**Calculated maximum shift of a host atom, maximum gap near the Fermi level and defect formation energy for point defects in crystals that contain phosphorus**

The table below gives the maximum shift of a host atom, maximum gap near the Fermi level and defect formation energy of 14 point defects in crystals that contain phosphorus, calculated with r2SCAN in VASP 6.6.1.

```
crystal	crystal structure	defect	max. shift of a host atom (Å)	max. gap near the Fermi level (eV)	defect formation energy (eV)
CaLiP	P-62m	P vacancy (next to 3 Ca and 6 Li), cell of 26 atoms	0.11	0.616	4.67
Al4As3P	P-43m	Al vacancy, cell of 31 atoms	0.17	0.991	4.77
AlGaIn2P4	P3m1	Al interstitial, cell of 33 atoms	0.08	0.232	2.91
Al4In2As3P3	Cm	P-on-Al antisite (site 3 of 4), cell of 36 atoms	0.14	0.724	3.23
GaInP2	R3m	P vacancy (next to 3 Ga and 1 In), cell of 27 atoms	0.80	0.910	3.56
Ga5BP6	P3m1	B-on-Ga antisite (site 2 of 5), cell of 36 atoms	0.30	0.817	0.86
B3P2N	Imm2	P-on-B antisite (next to 2 N), cell of 30 atoms	0.53	1.231	2.06
B6P	R-3m	P vacancy, cell of 27 atoms	0.08	0.426	6.62
Al3InSb2AsP	Pmm2	In-on-P antisite, cell of 32 atoms	0.34	0.366	2.57
B3AsP2	I-4m2	B vacancy (next to 2 As and 2 P), cell of 29 atoms	0.19	0.597	3.51
Al2AsP	R3m	Li interstitial, cell of 29 atoms	0.06	1.690	0.44
AlIn2P3	P3m1	In interstitial, cell of 25 atoms	2.63	0.208	4.39
AlP	wurtzite	P-on-Al antisite, cell of 36 atoms	0.06	0.792	1.93
GaBP2	R3m	P-on-B antisite, cell of 28 atoms	0.38	0.596	1.63
```

The mean maximum shift of a host atom is 0.80 Å among the 5 crystals that contain indium and 0.21 Å among those that do not. There is no clear connection between the maximum shift of a host atom and the maximum gap near the Fermi level of these crystals.

All defects are taken as neutral. Their energies refer to atoms exchanged with the pure elements.